# Computed formation energy and shear modulus, crystals that contain aluminium

Given: the formation energy and shear modulus of 9 crystals that contain aluminium, as calculated with SevenNet-l3i5 in SevenNet. Such calculations leave open whether every crystal here can be made. Some exist only on paper.

```
crystal,formation energy (eV/atom),shear modulus (GPa)
GdAlGa2O6 (Cm),-2.45,52
AlGa3O6 (R3),-2.11,94
Al3P3N8 (P-6),-0.78,88
Al7Co4NiPt2 (Pm),-0.75,48
AlInCu2S4 (P-3m1),-0.52,16
LiAlNi4Se8 (F-43m),-0.40,20
TiAl6W (P4/mmm),-0.32,36
Al2Mo (Cmmm),-0.22,43
AlGaCu6 (Pmm2),-0.16,32
```

The highest formation energy belongs to AlGaCu6, at -0.16 eV/atom, and the lowest formation energy to GdAlGa2O6, at -2.45 eV/atom. Where the shear modulus is higher, the formation energy tends to be lower. An exception: Al2Mo has a higher shear modulus than AlInCu2S4 (43 GPa against 16 GPa), and still its formation energy of -0.22 eV/atom is higher than that of AlInCu2S4, -0.52 eV/atom. Split the table: 3 crystals contain gallium, with a mean formation energy of -1.57 eV/atom. The others average -0.50 eV/atom.